Formation energy and elastic constant C12 of crystals of two elements

I ran MACE-MPA-0 calculations in MACE for 17 crystals of two elements, and the table collects their formation energy and elastic constant C12.

```
crystal    structure  formation energy (eV/atom)  C12 (GPa)
TaCu         WC type                       0.284     172.18
Ti2N          rutile                      -1.350     154.83
Mn3Fe5         Im-3m                       0.053      84.01
GeS2           I-42d                      -0.323       0.37
TaMo2      CdI2 type                      -0.114     221.19
HfB2          P6/mmm                      -1.027      75.49
NbV        CsCl type                       0.052     110.59
Ni3Pd2          R-3m                       0.074     132.69
Al2Cu         I4/mmm                      -0.090      87.73
Ni2Rh      CdI2 type                       0.058     155.38
SrSi2      CdI2 type                      -0.374      42.20
Cr2N           P-31m                      -0.423     186.49
FeN        rock salt                       0.213      54.36
ZrPt8         I4/mmm                      -0.493     167.86
ZnO      zinc blende                      -1.567     115.25
Si7Sn          P-43m                       0.078      61.02
Ge4Pb          I-4m2                       0.142      24.31
```

Knowing the formation energy of a crystal here tells you little about its elastic constant C12.